Crystals of space group P3m1 that contain selenium: calculated mean nearest-neighbour distance, density and minimum direct gap

The table lists the mean nearest-neighbour distance, density and minimum direct gap of 7 crystals of space group P3m1 that contain selenium, calculated with rSCAN in VASP 6.6.1. Unlike the other columns, the mean atomic mass is derived from the formula rather than calculated.

| crystal | mean nearest-neighbour distance (Å) | density (g/cm³) | minimum direct gap (eV) | mean atomic mass (u) |
|---|---|---|---|---|
| MgZn3Se2S2 | 2.401 | 4.200 | 2.1 | 55.31 |
| MgZnSe2 | 2.484 | 4.207 | 2.2 | 61.91 |
| ZnCdSe2 | 2.508 | 5.413 | 1.2 | 83.93 |
| CaZnSe2 | 2.547 | 3.828 | 1.8 | 65.85 |
| NaPTeSe | 2.574 | 3.412 | 0.3 | 65.13 |
| CdHgSeS | 2.593 | 6.396 | 0.2 | 106.01 |
| ZnCdTeSe | 2.609 | 5.542 | 0.3 | 96.09 |

ZnCdTeSe has the largest mean nearest-neighbour distance in the table, and MgZn3Se2S2 has the smallest mean nearest-neighbour distance. Where the minimum direct gap is larger, the mean nearest-neighbour distance is usually smaller. Compared with MgZn3Se2S2, MgZnSe2 has a larger minimum direct gap (2.2 eV against 2.1 eV) but a larger mean nearest-neighbour distance (2.484 Å against 2.401 Å), contrary to the trend.